Calculations with GLLB-SC in GPAW 26.7.0 gave the band gaps listed here. The table holds 9 crystals of space group Pm-3m. Geometry: relaxed with r2SCAN before the calculations shown here. Note on the mass column: it is taken from the formula, not from the calculations.

```
crystal,mean atomic mass (u),band gap (eV)
Li3BrO,23,8.101
Ca3PbF8,40,8.336
K3BrO,43,4.386
Na4Br3Cl,46,8.223
K3IO,52,4.372
K3AuO,66,2.988
Rb3BrO,70,3.570
Pb4TeSe3,149,0.763
Pb4Te3Se,161,0.572
```

There is a tendency here. A higher mean atomic mass mostly means a smaller band gap. Compare Ca3PbF8 with Li3BrO. Ca3PbF8 has the higher mean atomic mass: 40 u against 23 u. Its band gap is larger, though: 8.336 eV against 8.101 eV.